Using LDA in CP2K, we obtain the shear modulus, lattice parameter a and effective hole mass of 9 crystals of space group P6_3mc. The table below lists the results.

```
crystal  shear modulus (GPa)   a (Å)  hole mass (mₑ)
MoTeSe                  36.3  3.3897            0.97
SnC                    106.6  3.5015            0.34
GaInS2                  20.6  3.6698            0.27
GaInSeS                 18.7  3.7661            0.22
CaHgSO                  19.3  3.8044            0.35
Al2TeSe                 16.9  3.8746            0.32
ZnHgS2                  23.7  3.9111            0.14
RbSnAs                  19.0  4.1003            0.22
CsSnAs                  18.2  4.1643            0.21
```

The table shows a general tendency for the lattice parameter a to decrease as the shear modulus increases, although not in every case. The tendency does not hold for ZnHgS2 and GaInSeS. With 23.7 GPa against 18.7 GPa, ZnHgS2 has the higher shear modulus, yet its lattice parameter a is larger: 3.9111 Å against 3.7661 Å. Splitting the table, we find a mean shear modulus of 47.9 GPa for the 3 crystals that contain tin and of 22.6 GPa for the rest. SnC has the highest shear modulus in the table, 106.6 GPa, and Al2TeSe has the lowest, 16.9 GPa.